# Arsenic-doped crystals that contain oxygen, distance to the site's neighbours, maximum gap near the Fermi level, substitution energy and maximum atomic spin moment

Calculated values, r2SCAN in the unnamed code: distance to the site's neighbours, maximum gap near the Fermi level, substitution energy and maximum atomic spin moment for 9 arsenic-doped crystals that contain oxygen, one row per crystal.

```
crystal   crystal structure                      defect  mean distance to neighbours (Å)  max. gap near the Fermi level (eV)  substitution energy (eV)  max. spin moment of an atom (μB)
BiFeO3                  R3c  As-doped, cell of 40 atoms                           2.1795                                0.67                       2.6                             3.912
PbTiO3                 P4mm  As-doped, cell of 30 atoms                           2.3875                                0.78                       6.2                             0.314
ZnWO4                  P2/c  As-doped, cell of 24 atoms                           2.3556                                1.13                       6.3                             0.355
Ta2O5                  Cmmm  As-doped, cell of 28 atoms                           2.4489                                0.79                       7.0                             0.380
ZnAlNO               Pmc2_1  As-doped, cell of 32 atoms                           2.3129                                0.82                       7.5                             0.306
Li2O           antifluorite  As-doped, cell of 48 atoms                           2.3147                                3.46                       8.1                             0.352
MgO               rock salt  As-doped, cell of 54 atoms                           2.2600                                3.58                       9.0                             0.366
Sc2O3                  R-3c  As-doped, cell of 40 atoms                           2.4836                                1.51                       9.1                             0.324
In2Si2O7              Fd-3m  As-doped, cell of 44 atoms                           2.3561                                1.04                       9.6                             0.218
```

I get the smallest maximum gap near the Fermi level for As-doped BiFeO3 (0.67 eV) and the largest maximum gap near the Fermi level for As-doped MgO (3.58 eV). As a rough rule, a higher substitution energy comes with a larger maximum gap near the Fermi level in these crystals.

As-doped In2Si2O7 and As-doped Li2O do not fit the trend: substitution energy 9.6 eV against 8.1 eV, yet maximum gap near the Fermi level 1.04 eV against 3.46 eV, so the maximum gap near the Fermi level of As-doped In2Si2O7 is smaller. As-doped ZnAlNO and As-doped ZnWO4 also go against the trend. As-doped ZnAlNO has the higher substitution energy of the two (7.5 eV against 6.3 eV), but its maximum gap near the Fermi level is smaller than that of As-doped ZnWO4 (0.82 eV against 1.13 eV). The substitution energy hardly separates As-doped MgO from As-doped Sc2O3 (9.0 eV against 9.1 eV), while the maximum gap near the Fermi level does: 3.58 eV against 1.51 eV.

All defects are neutral, and the energies are for atoms exchanged with the pure elements.